**Computed volume per atom and density across crystals of the CdI2 type**

Using the unnamed code with PBE, the volume per atom and density were calculated for 10 crystals of the CdI2 type, and the table below gives the values. As for the mean atomic mass, it follows from the formula rather than from the calculations.

| crystal | volume per atom (Å³) | mean atomic mass (u) | density (g/cm³) |
|---|---|---|---|
| RbSi2 | 27.6 | 47.21 | 2.84 |
| Si2B | 12.0 | 22.33 | 3.10 |
| Si2C | 10.8 | 22.73 | 3.50 |
| Na2Hg | 30.8 | 82.19 | 4.44 |
| CdF2 | 18.1 | 50.14 | 4.60 |
| CdI2 | 37.8 | 122.07 | 5.36 |
| TiTe2 | 28.3 | 101.02 | 5.92 |
| NaOs2 | 16.7 | 134.48 | 13.39 |
| PtRu2 | 14.5 | 132.41 | 15.20 |
| RhIr2 | 14.3 | 162.45 | 18.81 |

At one end of the range lies CdI2, with a volume per atom of 37.8 Å³. At the other lies Si2C, with 10.8 Å³. No clear relation between mean atomic mass and volume per atom appears in this table.